I've put the density of states near the Fermi level and Fermi velocity of 6 crystals of space group P3m1 into the table below. The figures come from MS2 calculations run in GPAW 26.7.0. The structures had already been relaxed with PBEsol before any of these calculations. I worked out the mean atomic mass from each formula, so it isn't a product of the calculations.

| crystal | DOS within 0.2 eV of the Fermi level (states/eV per atom) | mean Fermi velocity (×10⁵ m/s) | mean atomic mass (u) |
|---|---|---|---|
| WMoC | 0.463 | 6.606 | 97.3 |
| AlCuAg | 0.301 | 9.291 | 66.1 |
| Si2GeC | 0.213 | 5.181 | 35.2 |
| GaBSbAs | 0.406 | 8.446 | 69.3 |
| InCuSeS | 0.154 | 2.745 | 72.3 |
| ZnSiP2 | 0.153 | 3.324 | 38.9 |

On the whole, crystals with a higher Fermi velocity also have a higher density of states near the Fermi level, though not without exceptions. Take AlCuAg and WMoC, which do not fit: the Fermi velocity of AlCuAg is higher (9.291 ×10⁵ m/s, against 6.606 ×10⁵ m/s for WMoC), whilst its density of states near the Fermi level is lower (0.301 states/eV per atom, against 0.463 states/eV per atom). Of all the crystals here, AlCuAg has the highest Fermi velocity (9.291 ×10⁵ m/s) and InCuSeS the lowest (2.745 ×10⁵ m/s).